For 12 crystals of space group Amm2, the density of states near the Fermi level and Fermi velocity given below were calculated with PBEsol using Quantum ESPRESSO. Only the mean atomic mass is taken from the formula. The other values are calculated.

```
crystal,DOS within 0.2 eV of the Fermi level (states/eV per atom),mean Fermi velocity (×10⁵ m/s),mean atomic mass (u)
FeCoB2,0.6,2.048,34.10
CoNiB2,0.5,3.404,34.81
VSi,0.6,4.451,39.51
YNiC2,0.3,3.597,42.91
Ca2GaSn,0.3,4.360,67.15
Ga3Au,0.4,10.473,101.53
YNbCoAu,0.5,3.435,109.43
Hf2NiCu,1.0,2.203,119.80
LaZrCoAu,0.9,3.297,121.51
LaNbCoAu,0.9,3.011,121.93
Au2BrCl,0.2,3.646,127.32
AlInBi2,0.4,9.646,139.94
```

Crystals with a higher density of states near the Fermi level mostly have a lower Fermi velocity. The tendency does not hold for Ga3Au and Au2BrCl. Although Ga3Au has the higher density of states near the Fermi level, 0.4 states/eV per atom compared with 0.2 states/eV per atom, its Fermi velocity of 10.473 ×10⁵ m/s is higher than the 3.646 ×10⁵ m/s of Au2BrCl. VSi and YNiC2 also do not follow the rule. Judged by density of states near the Fermi level, VSi ranks above YNiC2 (0.6 states/eV per atom against 0.3 states/eV per atom), whereas its Fermi velocity is higher than that of YNiC2, at 4.451 ×10⁵ m/s compared with 3.597 ×10⁵ m/s. Among these crystals, FeCoB2 has the lowest Fermi velocity, 2.048 ×10⁵ m/s, while that of Ga3Au is highest, 10.473 ×10⁵ m/s. Of the crystals listed, 5 contain cobalt. Their mean Fermi velocity is 3.039 ×10⁵ m/s, compared with 5.482 ×10⁵ m/s for the others.